For 6 point defects in crystals that contain carbon, the table gives the outward shift of the neighbours, maximum shift of a host atom and density of states near the Fermi level as calculated with r2SCAN. The calculations were run in the unnamed code.

| crystal | crystal structure | defect | mean outward shift of neighbours (Å) | max. shift of a host atom (Å) | DOS within 0.4 eV of the Fermi level (states/eV per atom) |
|---|---|---|---|---|---|
| Si2Ge3C | P3m1 | Si-on-Ge antisite (next to 1 C), cell of 54 atoms | -0.04 | 0.06 | 0.088 |
| Ta2Nb4C3 | Cm | Ta vacancy (site 2 of 2), cell of 26 atoms | 0.10 | 0.11 | 0.454 |
| Ta2CN | Cmc2_1 | Ta vacancy, cell of 31 atoms | 0.16 | 0.21 | 0.425 |
| Si3Ge3SnC | Pmm2 | Ge vacancy (next to 2 Si and 2 Sn), cell of 31 atoms | -0.46 | 1.76 | 0.164 |
| Hf2Ti2C3N | R-3m | Hf vacancy, cell of 31 atoms | 0.07 | 0.08 | 0.241 |
| VSiC2 | P3m1 | C vacancy (site 1 of 6), cell of 47 atoms | -0.17 | 0.20 | 0.367 |

Crystals with a higher density of states near the Fermi level mostly have a larger outward shift of the neighbours as well. Compare the Ta vacancy in Ta2Nb4C3 and the Ta vacancy in Ta2CN: the density of states near the Fermi level is higher for the Ta vacancy in Ta2Nb4C3 (0.454 states/eV per atom, against 0.425 states/eV per atom), but the outward shift of the neighbours is smaller (0.10 Å, against 0.16 Å).